## Electron affinity, minimum direct gap and ionisation energy across films that contain selenium

The table lists electron affinity, minimum direct gap and ionisation energy for 8 films that contain selenium. All values were calculated with PBE0@PBE in GPAW. Structure relaxation used a different method: PBEsol.

```
crystal          crystal structure    film  electron affinity (eV)  minimum direct gap (eV)  ionisation energy (eV)
Li2Se(111)            antifluorite   3.4 Å                     1.1                    4.615                   5.727
CsGaSe3(010)                P2_1/c  12.8 Å                     1.7                    3.644                   5.351
Mg6Te5Se(10-10)              P-3m1   7.1 Å                     2.7                    2.366                   5.052
MgZnSeS(11-20)                P3m1   7.9 Å                     2.8                    4.416                   7.253
ZnCdSe2(010)                    Cm   6.2 Å                     3.3                    3.525                   6.805
Ga2Se3(010)                     Cc   5.8 Å                     3.5                    3.300                   6.507
CdSe(11-20)               wurtzite   8.6 Å                     3.7                    3.062                   6.780
MgGeSe3(11-20)                 R3c  13.2 Å                     4.9                    1.918                   6.857
```

At the top of the minimum direct gap range is Li2Se(111), with 4.615 eV. At the bottom is MgGeSe3(11-20), with 1.918 eV. Sorting by minimum direct gap roughly reverses the order by electron affinity. The crystals with a larger minimum direct gap mostly show a smaller electron affinity. ZnCdSe2(010) and Mg6Te5Se(10-10) form an exception. ZnCdSe2(010) has a larger minimum direct gap (3.525 eV against 2.366 eV). Its electron affinity is larger all the same (3.3 eV against 2.7 eV).